The table below lists the calculated change in volume per atom and distance to the site's neighbours of 11 point defects in crystals that contain germanium, obtained with PET-OMAD-S in UPET 0.3.1.

```
crystal    crystal structure                      defect  change in volume (%)  mean distance to neighbours (Å)
Si3Ge3Sn2                 Cm                    12.5% As                  -1.0                             2.56
Si7Ge                     Pm                     7.14% P                  -1.0                             2.33
Si3GeC4                 P3m1   N-doped, cell of 32 atoms                  -0.5                             1.93
GeSn2C                 P-4m2  In-doped, cell of 32 atoms                  -0.3                             2.44
SiGe11                  P3m1                    3.03% Ga                  -0.1                             2.42
CaAl2Ge2               P-3m1  Ga-doped, cell of 30 atoms                   0.0                             2.56
Si9GeC2                 P3m1                    2.78% As                   0.2                             2.36
SiGe7                    R3m  Al-doped, cell of 32 atoms                   0.2                             2.43
GeTe                     R3m   I-doped, cell of 32 atoms                   0.8                             3.09
SiGe5C6                 P31m   B-doped, cell of 36 atoms                   1.1                             1.98
GeO2                P4_2/mnm  Sn-doped, cell of 48 atoms                   1.8                             2.02
```

For these crystals, the distance to the site's neighbours and the change in volume per atom appear to vary independently of each other. Among these crystals, I-doped GeTe has the largest distance to the site's neighbours at 3.09 Å, while N-doped Si3GeC4 has the smallest at 1.93 Å.